## Effective hole mass and density for a set of crystals that contain lutetium

The table below lists the effective hole mass and density of 9 crystals that contain lutetium, all calculated with PBEsol in VASP 6.6.1.

| crystal | hole mass (mₑ) | density (g/cm³) |
|---|---|---|
| LuY5Ta2O14 (C2/m) | 2.3 | 7.105 |
| LuSc5Ta2O14 (C2) | 1.8 | 6.403 |
| CsLuTi2O6 (Amm2) | 1.5 | 6.634 |
| LaLuYScO6 (R3) | 1.3 | 5.792 |
| LuAlO3 (P-3m1) | 1.0 | 7.875 |
| GdLuO3 (P-3m1) | 1.0 | 9.550 |
| LuScAl2O6 (P-6m2) | 0.9 | 5.225 |
| LaLuS3 (C2/m) | 0.4 | 5.750 |
| LuSc2InN4 (P2/m) | 0.3 | 7.516 |

The density ranges from 5.225 g/cm³ for LuScAl2O6 up to 9.550 g/cm³ for GdLuO3. Knowing the effective hole mass of a crystal in this table does not say much about its density. Averaged over the 4 crystals that contain scandium, the density is 6.234 g/cm³, compared with 7.383 g/cm³ for the rest.